Comparing mean nearest-neighbour distance and degree of spin polarisation near the Fermi level across crystals that contain gold

The table lists the mean nearest-neighbour distance and degree of spin polarisation near the Fermi level of 13 crystals that contain gold. We calculate all values with PBE in VASP 6.6.1.

| crystal | mean nearest-neighbour distance (Å) | degree of spin polarisation (%) |
|---|---|---|
| CuAuPtRu (Pmm2) | 2.685 | 9.54 |
| MnAu4 (I4/m) | 2.861 | 9.65 |
| Au7Mo (Im-3m) | 2.865 | 27.16 |
| ZrMnInAu (P4mm) | 2.886 | 46.13 |
| Mn2NiAuSb2 (R3m) | 2.592 | 47.00 |
| NdCoAuSi3 (P-6m2) | 2.577 | 49.20 |
| CoCuAu2Pd2 (Pm) | 2.627 | 58.37 |
| Co3Au5 (P4mm) | 2.653 | 61.36 |
| Fe2Co2Au3 (I4mm) | 2.616 | 68.50 |
| CoAg2Au (Pmm2) | 2.798 | 72.27 |
| CoAu (P4/mmm) | 2.732 | 73.27 |
| PrAuSn (P6_3/mmc) | 2.962 | 81.06 |
| V2CuAuTe4 (P-6m2) | 2.583 | 91.33 |

The highest degree of spin polarisation near the Fermi level we find is that of V2CuAuTe4, 91.33 %, and the lowest degree of spin polarisation near the Fermi level is that of CuAuPtRu, 9.54 %. Sorting the crystals by mean nearest-neighbour distance does not bring the degree of spin polarisation near the Fermi level into any clear order. Mn2NiAuSb2 and V2CuAuTe4 have nearly the same mean nearest-neighbour distance (2.592 Å and 2.583 Å), but their degrees of spin polarisation near the Fermi level differ clearly (47.00 % and 91.33 %).